Below are interlayer binding energy, layer spacing and mean nearest-neighbour distance for 10 sheets that contain tellurium. All numbers come from our own LDA calculations in SIESTA 5.4.2.

```
crystal                             form  binding energy of the two layers (J/m²)  layer spacing (Å)  mean nearest-neighbour distance (Å)
SnBiSbTe4           parallel, Te over Bi                                   0.2789            14.0311                               3.0631
ScBiTeSe2           parallel, Te over Se                                   0.1628            10.3731                               2.8131
ScSbTe3          turned 180°, Te over Sb                                   0.2971            10.1045                               2.9051
InTe                parallel, Te over Te                                   0.1011             9.5478                               2.7826
Cr2TeSe2         turned 180°, Te over Cr                                   0.3420             9.0171                               2.5402
Ga2TeSe    turned 180°, Te over a hollow                                   0.1903             7.9631                               2.4909
WTeS              turned 180°, S over Te                                   0.1778             7.0736                               2.5140
PtTe             turned 180°, Te over Pt                                   0.6133             6.8157                               2.6149
MoTeS         parallel, Te over a hollow                                   0.3647             6.3323                               2.5108
CoTe2            turned 180°, Te over Te                                   0.4918             5.8973                               2.5084
```

SnBiSbTe4 has the largest mean nearest-neighbour distance in the table, at 3.0631 Å, and Ga2TeSe the smallest, at 2.4909 Å. We see a general tendency for a larger layer spacing to go with a larger mean nearest-neighbour distance. Compare Ga2TeSe with PtTe: the layer spacing of Ga2TeSe is larger (7.9631 Å against 6.8157 Å), and still its mean nearest-neighbour distance is smaller, at 2.4909 Å against 2.6149 Å.